The following table holds 12 crystals that contain hydrogen together with their volume per atom and density, all calculated by me with PBE in the unnamed code.

| crystal | volume per atom (Å³) | density (g/cm³) |
|---|---|---|
| K3H (P6/mmm) | 65.38 | 0.75 |
| SrSb2H (Pmmm) | 37.49 | 3.68 |
| Na3H (Cu3Au type) | 26.29 | 1.10 |
| Zr3H (P6_322) | 17.88 | 6.38 |
| LaTl3H6 (P4/mmm) | 16.89 | 7.45 |
| NaH (WC type) | 14.34 | 1.39 |
| HCl (P6/mmm) | 11.92 | 2.54 |
| Mn3H (Cu3Au type) | 9.61 | 7.17 |
| MgH2 (P4/mmm) | 9.56 | 1.52 |
| PtH2 (P6/mmm) | 9.43 | 11.57 |
| BeH2 (P6_422) | 8.70 | 0.70 |
| MoH3 (P-3m1) | 7.00 | 5.87 |

In this table K3H has the largest volume per atom, 65.38 Å³, and MoH3 the smallest, 7.00 Å³. The volume per atom and the density do not appear to be related in any clear way here. The relation I rely on is that density equals mean atomic mass over volume per atom. In u and Å³ this ratio times 1.6605 is the density in g/cm³. The volume per atom is nearly the same for Mn3H and MgH2 (9.61 Å³ and 9.56 Å³), yet their densities differ clearly: 7.17 g/cm³ and 1.52 g/cm³.

PBE usually gives volumes slightly larger than measured, and so densities slightly too low.